For 6 crystals of two elements, the volume per atom, effective electron mass, density and effective hole mass were calculated with PBEsol in Quantum ESPRESSO and are given below.

```
crystal           volume per atom (Å³)  electron mass (mₑ)  density (g/cm³)  hole mass (mₑ)
HfO2 (rutile)                     12.4                0.74              9.4           1.936
Li2O (Pn-3m)                      11.8                0.54              1.4           2.082
TlCl (rock salt)                  31.5                0.32              6.3           0.406
SrF2 (Pnma)                       14.5                0.48              4.8           2.033
MgTe (NiAs type)                  25.8                0.28              4.9           0.281
BeS (P4_2/mnm)                    14.8                0.47              2.3           0.623
```

Crystals with a larger effective hole mass tend to have a smaller volume per atom. TlCl has a larger effective hole mass than MgTe, 0.406 mₑ against 0.281 mₑ, but a larger volume per atom, 31.5 Å³ against 25.8 Å³. This runs against the trend. TlCl marks the upper end of the volume per atom range with 31.5 Å³, and Li2O the lower end with 11.8 Å³.